**Calculated volume per atom and band gap for a set of crystals that contain oxygen**

The table lists 8 crystals that contain oxygen. For each, the volume per atom and band gap come from PBEsol calculations run in VASP 6.6.1.

```
crystal                    volume per atom (Å³)  band gap (eV)
AgMoO3 (cubic perovskite)                 11.65            0.0
TaVRu2O8 (Cmm2)                           10.43            0.0
YCu3Au2O6 (C2/m)                          14.70            0.5
MgPbO2 (Amm2)                             14.14            0.7
Ca4Sb2O (I4/mmm)                          24.91            0.8
NbAlSiGeO8 (I-4m2)                        10.15            3.3
LiTaSiO5 (C2/c)                           12.04            3.8
Hf2SiGeO8 (P2/c)                          11.09            4.8
```

The mean band gap is 4.0 eV for the 3 crystals that contain silicon and 0.4 eV for the remainder. In this table the band gap and the volume per atom show no clear relation.